Using MACE-MPA-0 in MACE, we obtain the formation energy and volume per atom of 12 crystals that contain nickel. The table below lists the results.

```
crystal                formation energy (eV/atom)  volume per atom (Å³)
Al3Ni2Cu2 (C2/m)                          -0.3531                 12.49
Ni3Si2Ge (Pmm2)                           -0.3507                 12.08
ScNi5 (P6/mmm)                            -0.2785                 12.93
NiPd2IrGe2 (P-6m2)                        -0.2650                 14.33
Ni3Sn2 (Pnma)                             -0.2599                 15.34
Al3Ni (P-6m2)                             -0.2066                 14.44
Ni3Sb (Cu3Au type)                        -0.1430                 12.92
FeNi3PdPt3 (P-4m2)                        -0.1202                 13.58
MnFe2Co2Ni7 (Pmmm)                        -0.0673                 11.27
Co6NiPt (P-6m2)                           -0.0306                 11.60
MnNi (R-3m)                                0.0537                 11.42
NiCuPt (half-Heusler)                      0.3610                 14.96
```

The formation energy ranges from -0.3531 eV/atom for Al3Ni2Cu2 to 0.3610 eV/atom for NiCuPt. Comparing the formation energy with the volume per atom, we see no consistent pattern in this table. Averaged over the 3 crystals that contain platinum, the formation energy is 0.0701 eV/atom, compared with -0.2078 eV/atom for the rest. Not every crystal here is known to exist outside of calculations, and this kind of calculation cannot settle whether it can be made.